Set out below are the change in volume per atom and distance to the site's neighbours of 11 point defects in crystals that contain indium. Every value was calculated with the unnamed plane-wave code, using PBE.

```
crystal     crystal structure                      defect  change in volume (%)  mean distance to neighbours (Å)
Sc3InN4                  C2/m  Si-doped, cell of 32 atoms                  -2.6                             2.08
Al3In2CuO8                 Cm  Hg-doped, cell of 28 atoms                   0.5                             2.37
Hf3InN4                 Pm-3m   O-doped, cell of 32 atoms                   0.6                             2.44
Ga3InAs4                 Amm2  Zn-doped, cell of 32 atoms                  -1.9                             2.45
YSc3InN5                  R3m   S-doped, cell of 40 atoms                   2.3                             2.46
AlGaIn5N7                 R3m  Si-doped, cell of 42 atoms                   3.0                             2.48
AlInAs2                  Ima2  Ga-doped, cell of 32 atoms                   0.1                             2.51
GaInAsP                    Cm  Hg-doped, cell of 36 atoms                  -0.2                             2.57
GaInSbAs                 Pmm2  Zn-doped, cell of 32 atoms                  -0.4                             2.59
In6SbAs5                   Pm  Ge-doped, cell of 24 atoms                   0.1                             2.65
Ca2InN                   Cmcm   S-doped, cell of 32 atoms                   2.5                             2.71
```

The distance to the site's neighbours does not appear to follow the change in volume per atom in any consistent way here.